Summary of maximum lasting d-shell moment, Sommerfeld coefficient and quasiparticle mass enhancement for crystals that contain vanadium

Calculations with PBEsol+DMFT, carried out in w2dynamics, provide the maximum lasting d-shell moment, Sommerfeld coefficient and quasiparticle mass enhancement of the 15 crystals that contain vanadium listed below. The crystal structures used here had previously been relaxed with r2SCAN+D3(BJ). DMFT describes the paramagnet at 600 K.

| crystal | structure | max. lasting moment of a d shell (μB) | Sommerfeld coefficient γ (mJ/(K²·mol of atoms)) | mass enhancement |
|---|---|---|---|---|
| ZrHfV2Se8 | C2/m | 1.1 | 4.74 | 1.94 |
| VP2S6 | R3 | 1.2 | 7.30 | 2.15 |
| VS2 | P6_3/mmc | 0.5 | 3.96 | 1.50 |
| VSnSe4 | P2/m | 1.0 | 3.69 | 1.77 |
| VTe2 | P6_3/mmc | 0.8 | 7.03 | 1.82 |
| VWS4 | Cm | 0.3 | 1.24 | 1.21 |
| VSe2 | R3m | 0.6 | 4.32 | 1.60 |
| V2Se | P4/nmm | 0.3 | 2.40 | 1.29 |
| VSn3Se8 | P-3m1 | 1.4 | 3.78 | 1.99 |
| VS6N2 | R3 | 0.2 | 1.41 | 1.07 |
| VSe2 | P6_3/mmc | 0.6 | 4.99 | 1.62 |
| Hf2VTe2S4 | C2/m | 1.8 | 5.26 | 2.96 |
| VSe2 | CdI2 type | 0.6 | 4.03 | 1.62 |
| VSb2S6 | R3 | 0.4 | 1.43 | 1.18 |
| V3SnSe8 | P-3m1 | 0.9 | 3.72 | 1.76 |

The data indicate that maximum lasting d-shell moment and quasiparticle mass enhancement tend to increase together. A larger maximum lasting d-shell moment is mostly accompanied by a larger quasiparticle mass enhancement. One exception is VSb2S6, compared with V2Se. Although the maximum lasting d-shell moment of VSb2S6 is larger (0.4 μB against 0.3 μB), its quasiparticle mass enhancement (1.18) is smaller than that of V2Se (1.29).